The table below lists the elastic constant C44, elastic constant C12 and shear modulus of 14 crystals that contain gallium, all of which were calculated with SevenNet-l3i5 in SevenNet.

```json
[
  {"crystal": "Ca3Ga", "structure": "Fm-3m", "C44 (GPa)": 7.00, "C12 (GPa)": 25.1, "shear modulus (GPa)": 3.4},
  {"crystal": "SrTiGaIr", "structure": "F-43m", "C44 (GPa)": 44.31, "C12 (GPa)": 106.6, "shear modulus (GPa)": 31.8},
  {"crystal": "AlGa4SbAs4", "structure": "I-4m2", "C44 (GPa)": 33.46, "C12 (GPa)": 31.6, "shear modulus (GPa)": 27.4},
  {"crystal": "Lu2AlGaO6", "structure": "R3", "C44 (GPa)": 75.41, "C12 (GPa)": 152.9, "shear modulus (GPa)": 69.7},
  {"crystal": "MgGa6Co6", "structure": "P6/mmm", "C44 (GPa)": 42.48, "C12 (GPa)": 119.3, "shear modulus (GPa)": 52.4},
  {"crystal": "La2ScGaO6", "structure": "Fm-3m", "C44 (GPa)": 48.29, "C12 (GPa)": 105.2, "shear modulus (GPa)": 61.7},
  {"crystal": "ZnGa4CdO8", "structure": "F-43m", "C44 (GPa)": 82.92, "C12 (GPa)": 141.6, "shear modulus (GPa)": 57.2},
  {"crystal": "GaIn3As2N2", "structure": "R3m", "C44 (GPa)": 18.21, "C12 (GPa)": 60.2, "shear modulus (GPa)": 21.2},
  {"crystal": "Sc2GaN3", "structure": "P-3m1", "C44 (GPa)": 68.09, "C12 (GPa)": 136.1, "shear modulus (GPa)": 78.9},
  {"crystal": "Na3Ga2Tl3N6", "structure": "P-6", "C44 (GPa)": 22.94, "C12 (GPa)": 51.5, "shear modulus (GPa)": 24.0},
  {"crystal": "GaInSbAs", "structure": "P3m1", "C44 (GPa)": 17.65, "C12 (GPa)": 27.7, "shear modulus (GPa)": 19.4},
  {"crystal": "ScGaN2", "structure": "P4/mmm", "C44 (GPa)": 127.67, "C12 (GPa)": 106.5, "shear modulus (GPa)": 119.5},
  {"crystal": "AlGaCo", "structure": "half-Heusler", "C44 (GPa)": 29.58, "C12 (GPa)": 90.1, "shear modulus (GPa)": 26.9},
  {"crystal": "Cr2Ga", "structure": "I4/mmm", "C44 (GPa)": 61.00, "C12 (GPa)": 140.3, "shear modulus (GPa)": 38.8}
]
```

Crystals with a higher shear modulus tend to have a higher elastic constant C44 as well, although the trend is not strict. An exception to the trend appears when Sc2GaN3 is compared with ZnGa4CdO8. The shear modulus of Sc2GaN3, 78.9 GPa, is higher than that of ZnGa4CdO8, 57.2 GPa, and still its elastic constant C44 is lower, 68.09 GPa against 82.92 GPa.

The mean shear modulus amounts to 86.7 GPa among the 3 crystals that contain scandium and to 33.8 GPa among the remaining ones. Within the table, ScGaN2 has the highest shear modulus, at 119.5 GPa, while Ca3Ga has the lowest, at 3.4 GPa.